Calculated values of the volume per atom, effective hole mass and band gap for 7 crystals of space group Pmc2_1 that contain oxygen are summarized below. The calculations used PBE as implemented in VASP 6.6.1.

| crystal | volume per atom (Å³) | hole mass (mₑ) | band gap (eV) |
|---|---|---|---|
| AgSbO2 | 15.5 | 0.3 | 0.64 |
| MgHf2ZnO6 | 11.5 | 1.1 | 3.54 |
| YNbO4 | 12.5 | 2.3 | 2.90 |
| NbGaO4 | 12.7 | 2.4 | 2.59 |
| TaGaO4 | 12.7 | 2.5 | 2.94 |
| VGaO4 | 11.5 | 2.6 | 1.36 |
| MgZnSi2O6 | 8.5 | 5.9 | 4.38 |

The volume per atom and the band gap broadly move in opposite directions: a larger volume per atom usually goes with a smaller band gap. TaGaO4 runs against this trend. Its volume per atom is larger than that of VGaO4 (12.7 Å³ against 11.5 Å³), yet its band gap is larger (2.94 eV against 1.36 eV). The band gap rises steadily through the series VGaO4 1.36 eV, NbGaO4 2.59 eV, TaGaO4 2.94 eV, in which one element moves down its group. The values of the band gap span a range between AgSbO2, at 0.64 eV, and MgZnSi2O6, at 4.38 eV.